## Distance to the site's neighbours, change in volume per atom and maximum gap near the Fermi level for boron-doped crystals

The table gives distance to the site's neighbours, change in volume per atom and maximum gap near the Fermi level for 13 boron-doped crystals, calculated with PBEsol in VASP.

| crystal | crystal structure | defect | mean distance to neighbours (Å) | change in volume (%) | max. gap near the Fermi level (eV) |
|---|---|---|---|---|---|
| AlPO4 | I-4 | B-doped, cell of 30 atoms | 1.4657 | −9.2 | 5.94 |
| Al5InN6 | Cm | B-doped, cell of 24 atoms | 1.7029 | −3.7 | 2.48 |
| Ga3AlN4 | P-43m | B-doped, cell of 32 atoms | 1.6442 | −3.2 | 2.37 |
| Si9Ge | R3m | B-doped, cell of 30 atoms | 2.0905 | −2.9 | 0.27 |
| Si5Ge3 | R3m | B-doped, cell of 32 atoms | 2.0978 | −2.9 | 0.24 |
| TiSiC2 | P3m1 | B-doped, cell of 36 atoms | 1.7699 | −1.8 | 0.44 |
| Ti2Pt2SiGe | R3m | B-doped, cell of 24 atoms | 2.4867 | −1.3 | 0.82 |
| SiC | R3m | B-doped, +2% biaxial strain in the (111) plane, cell of 32 atoms | 1.7748 | −1.0 | 1.02 |
| BeF2 | P6_222 | B-doped, cell of 27 atoms | 1.4206 | −0.2 | 7.73 |
| ZnBe3O4 | I-42m | B-doped, +0.5% biaxial strain in the (001) plane, cell of 40 atoms | 1.5086 | −0.1 | 4.22 |
| SiSn5C6 | P31m | B-doped, cell of 36 atoms | 2.1747 | 0.8 | 1.28 |
| Al4C3 | R-3m | B-doped, −1.5% biaxial strain in the (0001) plane, cell of 28 atoms | 1.9954 | 1.2 | 0.58 |
| SiGeO4 | Cmmm | B-doped, cell of 24 atoms | 1.9726 | 1.7 | 2.97 |

A larger distance to the site's neighbours tends to go with a smaller maximum gap near the Fermi level, though not in every case. B-doped SiSn5C6 and B-doped TiSiC2 are an exception. The distance to the site's neighbours of B-doped SiSn5C6, 2.1747 Å, exceeds that of B-doped TiSiC2, 1.7699 Å, yet the maximum gap near the Fermi level of B-doped SiSn5C6 is larger: 1.28 eV against 0.44 eV. The smallest distance to the site's neighbours is that of B-doped BeF2, 1.4206 Å. The largest is that of B-doped Ti2Pt2SiGe, 2.4867 Å.